In the following table, 12 films with (010) faces that contain oxygen are compared by their minimum direct gap and ionisation energy, as calculated with HSE06@PBE in GPAW. Structural relaxation preceded the calculations and was carried out with PBEsol.

| crystal | crystal structure | film | minimum direct gap (eV) | ionisation energy (eV) |
|---|---|---|---|---|
| TaNO(010) | P2_1/c | 10.1 Å | 1.7 | 3.93 |
| Mg2ZnO3(010) | Immm | 8.5 Å | 4.2 | 6.38 |
| TaNbO5(010) | P2_1/m | 9.6 Å | 4.2 | 7.36 |
| Li2ZnGeO4(010) | C2/m | 7.3 Å | 4.1 | 7.22 |
| SiO2(010) | Cc | 4.4 Å | 7.3 | 9.66 |
| PbCO3(010) | – | 8 Å, O at the surface | 5.1 | 7.96 |
| AlHO2(010) | Pnma | 5.7 Å | 6.2 | 8.55 |
| Bi2O3(010) | P2_1/c | 4.0 Å | 4.3 | 6.21 |
| Pb3Se2C3O7(010) | – | 8 Å, Se at the surface | 2.7 | 5.67 |
| MgSnO2(010) | P2_1/m | 7.0 Å | 2.7 | 5.33 |
| MgZnCdO3(010) | Cm | 10.0 Å | 2.9 | 7.09 |
| Li2PdO2(010) | Immm | 7.6 Å | 3.3 | 5.33 |

In most cases, a crystal with a higher ionisation energy than another also has the larger minimum direct gap of the two. Against this tendency, the minimum direct gap of Li2ZnGeO4(010) is smaller than that of Bi2O3(010), 4.1 eV as opposed to 4.3 eV, even though Li2ZnGeO4(010) has the higher ionisation energy of the two (7.22 eV as opposed to 6.21 eV). Among these crystals, SiO2(010) shows the largest minimum direct gap (7.3 eV), while TaNO(010) shows the smallest (1.7 eV).